Calculated longitudinal speed of sound and elastic constant C11 for crystals that contain hafnium

Here are 8 crystals that contain hafnium with their longitudinal speed of sound and elastic constant C11. Every value comes from a MACE-MPA-0 calculation in MACE.

| crystal | structure | longitudinal speed of sound (km/s) | C11 (GPa) |
|---|---|---|---|
| HfWSnC | R3m | 4.29 | 253.94 |
| HfGeN2 | P4/mmm | 4.88 | 326.92 |
| Ba3HfSn2O9 | P4/mmm | 5.93 | 262.30 |
| Zr2Hf3O10 | I4/mmm | 6.49 | 365.09 |
| Zr5Hf3N8 | P3m1 | 6.79 | 454.06 |
| HfCrC2 | R-3m | 6.81 | 425.34 |
| HfMo2N3 | P-3m1 | 6.84 | 459.19 |
| HfTi2NbN4 | P4/mmm | 7.16 | 447.83 |

Crystals with a higher longitudinal speed of sound tend to have a higher elastic constant C11 as well, though not in every case. The trend fails for Ba3HfSn2O9 and HfGeN2. Ba3HfSn2O9 leads in longitudinal speed of sound, 5.93 km/s to 4.88 km/s, and yet its elastic constant C11 of 262.30 GPa is lower than the 326.92 GPa of HfGeN2. Split the table: the 4 crystals that contain nitrogen average 422.00 GPa in elastic constant C11, the remaining ones 326.67 GPa.